The maximum gap near the Fermi level and maximum atomic spin moment in the following table were computed in GPAW with PBEsol, for 7 point defects in crystals that contain chlorine.

<table>
<tr><th>crystal</th><th>crystal structure</th><th>defect</th><th>max. gap near the Fermi level (eV)</th><th>max. spin moment of an atom (μB)</th></tr>
<tr><td>Ca2AsCl</td><td>P3m1</td><td>Cl vacancy, cell of 35 atoms</td><td>0.7</td><td>0.019</td></tr>
<tr><td>Ba2PCl</td><td>R-3m</td><td>Se-doped, cell of 28 atoms</td><td>1.0</td><td>0.046</td></tr>
<tr><td>K2PdCl4</td><td>P4/mmm</td><td>Pd vacancy, +0.75% biaxial strain in the (001) plane, cell of 27 atoms</td><td>2.3</td><td>0.226</td></tr>
<tr><td>Li5PS4Cl2</td><td>Amm2</td><td>6.25% Bi</td><td>0.9</td><td>0.261</td></tr>
<tr><td>AlCl3</td><td>–</td><td>4.17% Se, sheet</td><td>3.7</td><td>0.376</td></tr>
<tr><td>Cs4ZnCl6</td><td>Im-3m</td><td>S-doped, cell of 33 atoms</td><td>3.0</td><td>0.413</td></tr>
<tr><td>KCl</td><td>rock salt</td><td>25% O</td><td>3.4</td><td>0.543</td></tr>
</table>

The smallest maximum gap near the Fermi level belongs to the Cl vacancy in Ca2AsCl, at 0.7 eV. The largest belongs to AlCl3 with 4.17% Se, at 3.7 eV. On the whole, the maximum gap near the Fermi level tends to be larger where the maximum atomic spin moment is larger. Li5PS4Cl2 with 6.25% Bi and Se-doped Ba2PCl go against this. The maximum atomic spin moment of Li5PS4Cl2 with 6.25% Bi is larger (0.261 μB against 0.046 μB), but its maximum gap near the Fermi level is smaller than that of Se-doped Ba2PCl (0.9 eV against 1.0 eV).